**Work function and density of states near the Fermi level of films with (110) faces**

For 10 films with (110) faces, we calculated the work function and density of states near the Fermi level with PW91, using SIESTA. The results are collected in the table below.

```
crystal,crystal structure,film,work function (eV),DOS within 0.2 eV of the Fermi level (states/eV per atom)
Au(110),bcc,4.7 Å,5.3,0.335
AgAu(110),P4/mmm,6.2 Å,4.4,0.367
NiW(110),P4/mmm,11.3 Å,3.9,0.926
ZrNi(110),Cmcm,6.3 Å,2.3,0.938
ScAg(110),CsCl type,12.2 Å,3.1,1.042
Al2Ni5Ru3(110),–,"9 Å, Al at the surface",4.2,1.049
Fe2Ni5Ru3(110),–,"9 Å, Fe at the surface",4.0,1.282
Ni5Ru3W2(110),–,"9 Å, W at the surface",4.2,1.298
NiRu(110),–,"9 Å, Ru at the surface",4.5,1.645
Ni2CuIr(110),Pmmm,4.2 Å,4.9,1.949
```

No clear tendency links the work function to the density of states near the Fermi level in this table. At the top of the range in work function sits Au(110) with 5.3 eV, and at the bottom ZrNi(110) with 2.3 eV.